Below are band gaps of 14 crystals of space group Pmm2 that contain oxygen, calculated with RPBE using GPAW 26.7.0. The structures were relaxed with PBE beforehand. Mean atomic masses are from the formulas, not from the runs.

```
crystal,mean atomic mass (u),band gap (eV)
LaTaPb2O6,83.03,2.086
HfTiPb2O6,73.68,2.397
TaAlPb2O6,71.83,1.612
KHf2BiO6,70.11,3.282
ZrTiPb2O6,64.95,2.397
Li2AgAuPd2O4,59.56,0.441
KSn2BiO6,58.15,1.064
KZr2BiO6,52.65,3.372
BaSrTiSnO6,48.75,2.510
HfTiGe2O6,46.76,1.648
NaLaZr2O6,44.03,3.540
KTi2BiO6,43.98,2.719
Mg3Zn2Cd3O8,41.81,0.864
Mg2HfTiO6,37.10,2.980
```

Sorting by the band gap does not sort the mean atomic mass in any clear way. NaLaZr2O6 has the largest band gap (3.540 eV), Li2AgAuPd2O4 the smallest (0.441 eV).